For 12 crystals of space group P4/mmm the calculated formation energy and elastic constant C12 are given below. The calculations used PET-OMat-S and were run in UPET.

| crystal | formation energy (eV/atom) | C12 (GPa) |
|---|---|---|
| Y3InN4 | -1.2679 | 58.94 |
| LaPd2As2 | -0.8625 | 61.38 |
| HfNbRu4Si4 | -0.5470 | 137.58 |
| V2GaNiN | -0.5215 | 107.12 |
| AlCo5Si4 | -0.4788 | 165.78 |
| Cd2TeS | -0.3072 | 38.17 |
| LiCo4Bi2P | -0.0624 | 62.88 |
| FeNi2Pd | -0.0607 | 132.22 |
| AlCu2Mo | -0.0027 | 121.57 |
| MnFe3Co2 | 0.0029 | 164.92 |
| MnAlRu6 | 0.0127 | 184.89 |
| CaSm | 0.1381 | 3.73 |

The formation energy is highest for CaSm, with 0.1381 eV/atom, and lowest for Y3InN4, with -1.2679 eV/atom. Knowing the elastic constant C12 of a crystal here says little about its formation energy.